A table of lattice parameter a, band gap and formation energy for crystals of space group P4mm that contain oxygen

Unnamed-code calculations at the rVV10 level supplied the lattice parameter a, band gap and formation energy of the 6 crystals of space group P4mm that contain oxygen collected here. One column stands apart: the mean atomic mass follows from the composition, not from the calculations.

```
crystal     a (Å)  mean atomic mass (u)  band gap (eV)  formation energy (eV/atom)
ZnGeO2       3.84                 42.50           1.53                      -1.139
ZnPbO2       4.05                 76.14           1.52                      -1.172
ZnSnO2       3.92                 54.02           1.43                      -1.257
Cu3Sn5O8     3.88                 57.01           0.00                      -1.098
MgCd3Cu2O6   4.06                 48.72           0.00                      -0.970
CdCu2SnO4    3.88                 52.78           0.00                      -0.789
```

In most rows, formation energy and band gap pull in opposite directions: a higher formation energy usually comes with a smaller band gap. The rule does not hold for every pair. ZnGeO2 has a higher formation energy than ZnSnO2 (-1.139 eV/atom against -1.257 eV/atom), yet a larger band gap (1.53 eV against 1.43 eV).